The calculations covered 13 crystals of space group I4mm that contain nitrogen. They were done in UPET 0.3.1 with PET-MAD-S 1.6. The table records the formation energy, bulk modulus and lattice parameter a for each.

```
crystal,formation energy (eV/atom),bulk modulus (GPa),a (Å)
HfNbVN3,-1.4287,253,3.0837
Ti2VC2N,-1.2085,250,3.0003
HfTi2CN2,-1.7101,244,3.0936
Hf2NbC2N,-1.2800,237,3.2100
ZrHfNbN3,-1.6975,225,3.1832
Zr3Hf3TiN7,-1.9274,223,3.2034
Hf2TiC2N,-1.4140,219,3.1911
Zr4Hf3C2N5,-1.7270,211,3.2550
Zr3HfIn4N8,-0.8946,196,4.5640
LuScInN3,-1.4178,179,3.2734
YScInN3,-1.3520,176,3.3331
LaScInN3,-1.1340,135,3.3656
ScInBiN3,-0.3299,125,3.3629
```

The highest bulk modulus belonged to HfNbVN3. It came to 253 GPa. The lowest belonged to ScInBiN3, at 125 GPa. We saw a tendency in the table. Where the lattice parameter a was larger, the bulk modulus was mostly lower.

The tendency failed for Hf2NbC2N and Hf2TiC2N. Hf2NbC2N had a larger lattice parameter a (3.2100 Å against 3.1911 Å). But its bulk modulus of 237 GPa was higher than the 219 GPa of Hf2TiC2N. Another case went against the trend. We compared Zr3HfIn4N8 with YScInN3. The lattice parameter a was larger for Zr3HfIn4N8 (4.5640 Å against 3.3331 Å). The bulk modulus of Zr3HfIn4N8 was higher than that of YScInN3, though (196 GPa against 176 GPa). Among the crystals that contain scandium, 4 in all, the bulk modulus averaged 154 GPa. The remaining crystals averaged 229 GPa. These were calculated crystals. The calculations did not show that all can be made, and some exist only on paper.